## Results for crystals of space group P3m1 that contain arsenic: band gap and effective electron mass

We calculated the band gap and effective electron mass of 8 crystals of space group P3m1 that contain arsenic. The calculations used r2SCAN and were run in GPAW 26.7.0. The crystal structures were relaxed beforehand with another method, PBE. The mean atomic mass is not a result of the calculations. It follows from the formula.

```
crystal     band gap (eV)  electron mass (mₑ)  mean atomic mass (u)
Al4As3P               2.0                0.36                  45.5
Al3AsP2               1.7                0.33                  36.3
Al3SbAs2              1.1                0.12                  58.8
Al3Sb2As              0.8                0.12                  66.6
AlGa5As2P4            0.7                0.24                  54.1
B3SbAsP               0.7                0.32                  43.3
Ga3In3AsP5            0.5                0.09                  65.3
Al2GaSb2As            0.5                0.07                  73.7
```

In general, a higher mean atomic mass goes with a smaller effective electron mass. Al4As3P and Al3AsP2 break the tendency. With 45.5 u, Al4As3P has a higher mean atomic mass than Al3AsP2, which has 36.3 u. Yet the effective electron mass of Al4As3P, 0.36 mₑ, is larger than that of Al3AsP2, 0.33 mₑ. The effective electron mass is largest for Al4As3P (0.36 mₑ) and smallest for Al2GaSb2As (0.07 mₑ). The mean effective electron mass is 0.27 mₑ for the 5 crystals that contain phosphorus, and 0.10 mₑ for the others.